Crystals of space group P4mm that contain rhodium compared by lattice parameter a and density

The table below lists the lattice parameter a and density of 10 crystals of space group P4mm that contain rhodium, calculated with r2SCAN in VASP. Keep in mind that the mean atomic mass comes straight from the formula, not from the calculations.

```json
[
  {"crystal": "Ti5Al10Rh", "a (Å)": 3.91, "density (g/cm³)": 4.105, "mean atomic mass (u)": 38.25},
  {"crystal": "NbAlRhW", "a (Å)": 3.19, "density (g/cm³)": 10.878, "mean atomic mass (u)": 101.66},
  {"crystal": "Al2CuRh", "a (Å)": 3.19, "density (g/cm³)": 6.745, "mean atomic mass (u)": 55.10},
  {"crystal": "CuRhMo2", "a (Å)": 3.19, "density (g/cm³)": 10.388, "mean atomic mass (u)": 89.59},
  {"crystal": "NbAlRhRu", "a (Å)": 3.01, "density (g/cm³)": 9.245, "mean atomic mass (u)": 80.97},
  {"crystal": "TaAlRhRu", "a (Å)": 3.01, "density (g/cm³)": 11.745, "mean atomic mass (u)": 102.98},
  {"crystal": "AlGaCu2Rh2Ru2", "a (Å)": 2.96, "density (g/cm³)": 10.039, "mean atomic mass (u)": 78.97},
  {"crystal": "Al6Ni2PtRh3", "a (Å)": 2.95, "density (g/cm³)": 8.377, "mean atomic mass (u)": 65.26},
  {"crystal": "Al3NiPtRh", "a (Å)": 2.94, "density (g/cm³)": 9.229, "mean atomic mass (u)": 72.94},
  {"crystal": "Al5Ni3CuRh", "a (Å)": 2.90, "density (g/cm³)": 6.461, "mean atomic mass (u)": 47.74}
]
```

In this table, the mean atomic mass and the lattice parameter a show no clear relation. On average, the lattice parameter a comes to 2.93 Å for the 3 crystals that contain nickel and to 3.21 Å for the remaining ones. The lattice parameter a ranges from 2.90 Å for Al5Ni3CuRh up to 3.91 Å for Ti5Al10Rh.